### Minimum direct gaps of crystals that contain oxygen

For 13 crystals that contain oxygen, the minimum direct gaps were calculated with DD-PBE0 using VASP, and the results are collected in the table below. The crystal structures had been relaxed with HSE06 before these calculations were carried out. The mean atomic mass is not a result of the calculations. It follows directly from the chemical formula.

```
crystal,mean atomic mass (u),minimum direct gap (eV)
Na2CO3 (P6_3/mcm),18,9.5
K2CO3 (P6_3/mcm),23,8.5
Li2CO3 (P6_3/mcm),12,8.4
YAsO3 (R3m),42,6.8
ScAlO3 (R-3c),24,6.2
TiSnO4 (I-4m2),38,4.5
BaO (NiAs type),77,4.3
HfTiO4 (I-4m2),48,4.2
SnPbO3 (I4/mcm),75,3.5
ZrSnPb2O6 (P4/mmm),72,3.5
ZnO (wurtzite),41,2.9
ZrGe2SnO6 (P4/mmm),45,2.6
BiFeO3 (R3c),63,2.1
```

Crystals with a higher mean atomic mass tend to have a smaller minimum direct gap, although the trend is not perfect. Compare BaO with ZrGe2SnO6: BaO has the higher mean atomic mass (77 u against 45 u) but the larger minimum direct gap (4.3 eV against 2.6 eV). The minimum direct gap does not change in one direction along the series Li2CO3 8.4 eV, Na2CO3 9.5 eV, K2CO3 8.5 eV, even though only one element is replaced down its group.